The following table gives the band gaps of 10 crystals of three elements, as calculated with DD-RSH-CAM in VASP. The calculations used structures that had previously been relaxed with HSE06. Unlike the other columns, the mean atomic mass was derived from the formula of each crystal rather than calculated.

\begin{tabular}{lrr}
\hline
crystal & band gap (eV) & mean atomic mass (u) \\
\hline
Sr2SiO4 (I4/mmm) & 7.4 & 38 \\
Ca2ZrO4 (I4/mmm) & 6.0 & 34 \\
SrBi2O6 (P-31m) & 4.0 & 67 \\
YGaO3 (cubic perovskite) & 5.2 & 41 \\
AgInTe2 (I-42d) & 1.1 & 119 \\
Zn2TeSe (P-4m2) & 2.4 & 84 \\
NbAlO4 (C2/m) & 6.8 & 31 \\
Al5Sb3Te3 (Pmm2) & 1.4 & 80 \\
Ca2GeO4 (I4/mmm) & 6.6 & 31 \\
Si3SnO8 (P3) & 8.9 & 28 \\
\hline
\end{tabular}

The band gap and the mean atomic mass tended to move in opposite directions: where the band gap was larger, the mean atomic mass was usually lower. This did not hold for Sr2SiO4 and Ca2GeO4. The band gap of Sr2SiO4, 7.4 eV, exceeded that of Ca2GeO4, 6.6 eV, but the mean atomic mass of Sr2SiO4 was higher, at 38 u against 31 u. The largest band gap in the table was found for Si3SnO8 (8.9 eV), the smallest for AgInTe2 (1.1 eV). Separating the 3 crystals that contain tellurium from the others gave a mean band gap of 1.6 eV for the former and 6.4 eV for the latter.